Here you find 6 point defects in crystals that contain sulfur, each with its outward shift of the neighbours and defect formation energy. These numbers come from WC calculations run in SIESTA.

```
crystal	crystal structure	defect	mean outward shift of neighbours (Å)	defect formation energy (eV)
MgCd2S3	P3m1	S vacancy (next to 4 Cd), cell of 23 atoms	-0.400	3.196
CdHgS2	P3m1	Hg vacancy (site 2 of 3), cell of 35 atoms	-0.200	2.891
Zn2SeS	Cm	S vacancy (site 1 of 3), cell of 35 atoms	-0.196	3.873
Cd6Te3Se2S	P3m1	Se-on-Te antisite (site 3 of 3), cell of 36 atoms	-0.135	-0.556
BiSb3Te3S3	–	S vacancy (next to 2 Bi and 1 Sb), sheet, cell of 19 atoms	-0.081	1.614
Sn3TeSeS	P3m1	Sn vacancy (next to 3 S and 3 Se), cell of 23 atoms	0.124	1.212
```

The highest defect formation energy in the table belongs to the S vacancy in Zn2SeS, with 3.873 eV, and the lowest to the Se-on-Te antisite in Cd6Te3Se2S, with -0.556 eV. In most cases, the crystal with the higher defect formation energy has the smaller outward shift of the neighbours. An exception: the S vacancy in Zn2SeS has a defect formation energy of 3.873 eV and the S vacancy in MgCd2S3 one of 3.196 eV, so the defect formation energy of the S vacancy in Zn2SeS is higher. Even so, the outward shift of the neighbours of the S vacancy in Zn2SeS (-0.196 Å) is larger than that of the S vacancy in MgCd2S3 (-0.400 Å). The 3 crystals that contain tellurium have a mean defect formation energy of 0.757 eV, while the others average 3.320 eV. The defect energies are for neutral defects, with atoms exchanged with the pure elements.